Below are 13 crystals with the spinel structure with their lattice parameter a and maximum atomic spin moment, as calculated using Quantum ESPRESSO with PBE.

| crystal | a (Å) | max. spin moment of an atom (μB) |
|---|---|---|
| Al2CuO4 | 8.170 | 0.63 |
| Al2CoO4 | 8.177 | 2.37 |
| Ni2CuO4 | 8.200 | 0.36 |
| FeAl2O4 | 8.218 | 3.17 |
| Fe2SiO4 | 8.257 | 3.44 |
| MnAl2O4 | 8.272 | 3.88 |
| Cr2CuO4 | 8.368 | 2.24 |
| MgCr2O4 | 8.423 | 2.45 |
| MnCr2O4 | 8.460 | 3.81 |
| MnGa2O4 | 8.536 | 3.91 |
| MnIn2O4 | 9.109 | 4.00 |
| ZnCr2S4 | 10.033 | 2.71 |
| Sc2MnSe4 | 11.138 | 4.15 |

Lattice parameter a ranges from 8.170 Å for Al2CuO4 up to 11.138 Å for Sc2MnSe4. By and large, maximum atomic spin moment increases along with lattice parameter a across these crystals. One exception: ZnCr2S4 has the larger lattice parameter a (10.033 Å against 8.272 Å for MnAl2O4), yet its maximum atomic spin moment (2.71 μB) is smaller than that of MnAl2O4 (3.88 μB).